Using UPET with PET-OMat-S, the elastic constant C44, volume per atom and Young's modulus were calculated for 8 crystals that contain oxygen, and the results are gathered in the table.

| crystal | C44 (GPa) | volume per atom (Å³) | Young's modulus (GPa) |
|---|---|---|---|
| Al2Si2O7 (Fd-3m) | 37 | 8.52 | 232.52 |
| Li2MoGeO6 (R-3) | 112 | 9.77 | 252.51 |
| Ru2O3 (R-3c) | 129 | 10.71 | 150.26 |
| HfZnFe2O6 (R3) | 59 | 11.18 | 177.52 |
| TiMn2SnO6 (R3) | 41 | 11.94 | 138.06 |
| Ca2WMoO8 (I-4) | 26 | 13.51 | 74.37 |
| MoPbO3 (cubic perovskite) | 51 | 13.67 | 116.11 |
| MoO3 (P4/nmm) | 38 | 14.59 | 147.77 |

Looking down the table, the crystals with a larger volume per atom mostly show a lower Young's modulus. Not every crystal follows this pattern. Compare MoO3 and Ca2WMoO8, whose volume per atom values are 14.59 Å³ and 13.51 Å³, respectively. Although the volume per atom of MoO3 is larger, its Young's modulus (147.77 GPa) is higher than that of Ca2WMoO8 (74.37 GPa). The Young's modulus spans from 74.37 GPa for Ca2WMoO8 up to 252.51 GPa for Li2MoGeO6.